The table lists 8 crystals of space group Fm-3m that contain oxygen. For each crystal it gives the minimum direct gap, lattice parameter a and density. All values were calculated with r2SCAN+D3(BJ) in the unnamed code.

| crystal | minimum direct gap (eV) | a (Å) | density (g/cm³) |
|---|---|---|---|
| Ba2LaSbO6 | 4.96 | 8.64 | 6.5 |
| Ba2YSbO6 | 4.86 | 8.41 | 6.5 |
| Ba2TaAlO6 | 4.15 | 7.95 | 7.6 |
| Ba2TiSiO6 | 2.65 | 7.75 | 6.4 |
| KLaHf2O6 | 3.27 | 8.20 | 7.6 |
| Ca2TiSiO6 | 2.91 | 7.39 | 4.2 |
| Ba2LuSbO6 | 4.51 | 8.34 | 7.6 |
| TiCd2SiO6 | 1.31 | 7.38 | 6.6 |

The largest minimum direct gap belongs to Ba2LaSbO6, with 4.96 eV. The smallest belongs to TiCd2SiO6, with 1.31 eV. Crystals with a larger minimum direct gap mostly have a larger lattice parameter a as well. This is a tendency, not a strict rule. Compare Ba2TaAlO6 with KLaHf2O6. The minimum direct gap is larger for Ba2TaAlO6, at 4.15 eV against 3.27 eV. The lattice parameter a of Ba2TaAlO6, 7.95 Å, is nevertheless smaller than that of KLaHf2O6, 8.20 Å. The 3 crystals that contain titanium have a mean minimum direct gap of 2.29 eV. The remaining crystals average 4.35 eV.